# Calculated values of maximum zone-centre phonon frequency without LO shift, mean nearest-neighbour distance and minimum optical phonon frequency for crystals of space group P3m1

The following table gives the maximum zone-centre phonon frequency without LO shift, mean nearest-neighbour distance and minimum optical phonon frequency for 12 crystals of space group P3m1. These values come from PET-OMat-S calculations carried out in UPET 0.3.1.

```
crystal     max. phonon at Γ, no LO shift (cm⁻¹)  mean nearest-neighbour distance (Å)  min. optical phonon at Γ (cm⁻¹)
Ge6SnPb                                    268.1                                 2.58                             22.6
Si5Pb                                      468.3                                 2.41                             47.8
Ta3Nb5C8                                   657.9                                 2.28                             31.9
TiCdSbN                                    766.4                                 2.17                             55.2
Al2GaSb3                                   315.8                                 2.69                             43.9
Mg2Cd4SeS5                                 361.6                                 2.53                             27.9
LaZnAuBi2                                  146.5                                 2.88                             43.9
AlGaBi2                                    262.9                                 2.80                             29.2
ZrSi2Ge2C                                  687.8                                 2.22                            −27.5
BSbP2                                      635.3                                 2.16                             76.6
AlGa2Sb2N                                  678.0                                 2.31                             20.6
Al6Pt3Rh                                   349.4                                 2.53                             66.8
```

Of the crystals in the table, LaZnAuBi2 has the largest mean nearest-neighbour distance (2.88 Å) and BSbP2 the smallest mean nearest-neighbour distance (2.16 Å). A larger mean nearest-neighbour distance is, in most cases, accompanied by a lower maximum zone-centre phonon frequency without LO shift. Compared with BSbP2, ZrSi2Ge2C has a larger mean nearest-neighbour distance (2.22 Å against 2.16 Å) but a higher maximum zone-centre phonon frequency without LO shift (687.8 cm⁻¹ against 635.3 cm⁻¹), contrary to the trend. Any negative frequency in the phonon table corresponds to an imaginary mode. Such a mode means that the structure is not stable as given.